### Summary of mean nearest-neighbour distance and maximum atomic spin moment for sheets that contain tin

The table lists the mean nearest-neighbour distance and maximum atomic spin moment of 8 sheets that contain tin, calculated with PBE in GPAW 26.7.0.

| crystal | mean nearest-neighbour distance (Å) | max. spin moment of an atom (μB) |
|---|---|---|
| VRhSn2Te6 | 2.7337 | 1.85 |
| CrMoSn2Te6 | 2.7919 | 2.93 |
| VSnSe3S | 2.4839 | 0.89 |
| V2SnS6 | 2.4227 | 1.02 |
| Cr2GeSnTe6 | 2.6926 | 2.86 |
| VSnS4 | 2.4295 | 0.79 |
| VSiSnC | 2.1084 | 1.85 |
| CrSnTe3 | 2.7784 | 2.86 |

On the whole, the mean nearest-neighbour distance rose with the maximum atomic spin moment, though not in every case. VSiSnC and VSnSe3S went against this. VSiSnC had the larger maximum atomic spin moment, 1.85 μB against 0.89 μB, but its mean nearest-neighbour distance, 2.1084 Å, was smaller than the 2.4839 Å of VSnSe3S.